Computed density of states near the Fermi level and lattice parameter a in crystals of space group I4mm

All density of states near the Fermi level and lattice parameter a values in the following table come from RPBE calculations in SIESTA 5.4.2. The table covers 9 crystals of space group I4mm.

| crystal | DOS within 0.2 eV of the Fermi level (states/eV per atom) | a (Å) |
|---|---|---|
| LaIrSi3 | 0.33 | 4.33 |
| LaRhSi3 | 0.37 | 4.32 |
| LaRuSi3 | 0.39 | 4.30 |
| NbWMo | 0.43 | 3.23 |
| Ti2Ta2VN5 | 0.52 | 3.06 |
| Ti2VW2N5 | 0.52 | 3.02 |
| ZrTi2N2O | 0.53 | 3.15 |
| Ti2VMo2N5 | 0.53 | 3.02 |
| TaNbMo | 0.96 | 3.26 |

A larger lattice parameter a tends to come with a lower density of states near the Fermi level here, although the pattern is not strict. Not every pair fits. The density of states near the Fermi level of TaNbMo is higher than that of Ti2VW2N5 (0.96 states/eV per atom against 0.52 states/eV per atom), although the lattice parameter a of TaNbMo is larger (3.26 Å against 3.02 Å). The lattice parameter a of NbWMo (3.23 Å) is close to that of TaNbMo (3.26 Å). Their densities of states near the Fermi level, 0.43 states/eV per atom and 0.96 states/eV per atom, differ clearly.